Maximum shift of a host atom and outward shift of the neighbours of point defects in crystals that contain gallium

Values of maximum shift of a host atom and outward shift of the neighbours for 9 point defects in crystals that contain gallium are given below. They were computed with UPET using PET-OMAD-S+D3(BJ).

```
crystal    crystal structure                                                                                defect  max. shift of a host atom (Å)  mean outward shift of neighbours (Å)
Ga2SbAs                P-4m2                                                          As vacancy, cell of 31 atoms                            0.6                                 -0.52
GaSe                     R3m  Ga vacancy (site 2 of 2), −1.5% biaxial strain in the (0001) plane, cell of 27 atoms                            1.2                                 -0.38
Ga2AsP                   R3m                                   Ga vacancy (next to 1 As and 3 P), cell of 27 atoms                            0.6                                 -0.32
GaB3SbAs3               Pmm2                                      B-on-As antisite (site 2 of 3), cell of 32 atoms                            0.4                                 -0.31
GaIn5Se5S               P3m1                                            Se vacancy (site 2 of 5), cell of 35 atoms                            0.9                                 -0.10
Ga5As4P                 Imm2                                     Ga-on-As antisite (site 1 of 2), cell of 30 atoms                            0.1                                 -0.02
Al3Ga2Sb5                R3m                                     Ga-on-Al antisite (site 1 of 3), cell of 30 atoms                            0.0                                 -0.01
AlGa2As3                  Cm                                     Ga-on-Al antisite (site 1 of 2), cell of 24 atoms                            0.0                                  0.00
Ga4Te3S                 P3m1            Te-on-S antisite, −2% biaxial strain in the (0001) plane, cell of 32 atoms                            0.1                                  0.15
```

The data show a general tendency for outward shift of the neighbours to fall as maximum shift of a host atom rises. The tendency does not hold for the Te-on-S antisite in Ga4Te3S compared with the Ga-on-Al antisite in Al3Ga2Sb5. Although the Te-on-S antisite in Ga4Te3S has the larger maximum shift of a host atom (0.1 Å, against 0.0 Å for the Ga-on-Al antisite in Al3Ga2Sb5), its outward shift of the neighbours of 0.15 Å is larger than the -0.01 Å of the Ga-on-Al antisite in Al3Ga2Sb5. Outward shift of the neighbours ranges from -0.52 Å for the As vacancy in Ga2SbAs to 0.15 Å for the Te-on-S antisite in Ga4Te3S.